### Table of Poisson's ratio and density for crystals that contain antimony

Listed are 15 crystals that contain antimony with their Poisson's ratio and density, all calculated with PET-MAD-S 1.6 as implemented in UPET.

| crystal | Poisson's ratio | density (g/cm³) |
|---|---|---|
| Ga5SbAs4 (Cm) | 0.235 | 5.3 |
| Mg6SbAs3 (Cm) | 0.292 | 3.6 |
| Li2SbPO6 (R-3) | 0.220 | 5.0 |
| In4SbAs2P (P3m1) | 0.301 | 5.4 |
| Ga4Sb3P (P-43m) | 0.251 | 5.3 |
| Mg3SbAs (P2/c) | 0.332 | 3.8 |
| Ga2In4Sb3P3 (C2) | 0.273 | 5.2 |
| CuAgSb2S4 (Pmn2_1) | 0.291 | 5.0 |
| In5SbAs3P (R3m) | 0.306 | 5.4 |
| InSb (wurtzite) | 0.298 | 5.6 |
| Al5Ga2InSb2As6 (Pm) | 0.261 | 4.5 |
| Al4BiSb3 (Pmm2) | 0.274 | 4.7 |
| Al3SbAs2 (I-4m2) | 0.260 | 3.9 |
| Al6SbAs3N2 (P3m1) | 0.335 | 3.9 |
| Bi2Sb2Te5Se (Pm) | 0.253 | 6.7 |

The density ranges from 3.6 g/cm³ for Mg6SbAs3 to 6.7 g/cm³ for Bi2Sb2Te5Se. Knowing the Poisson's ratio of a crystal here says little about its density.

The 8 crystals that contain arsenic have a mean density of 4.5 g/cm³, the others one of 5.4 g/cm³. The Poisson's ratio barely separates Mg6SbAs3 (0.292) from CuAgSb2S4 (0.291). The density does: 3.6 g/cm³ against 5.0 g/cm³.

Some of these crystals exist only on paper. Calculations of this kind leave open whether they can be made.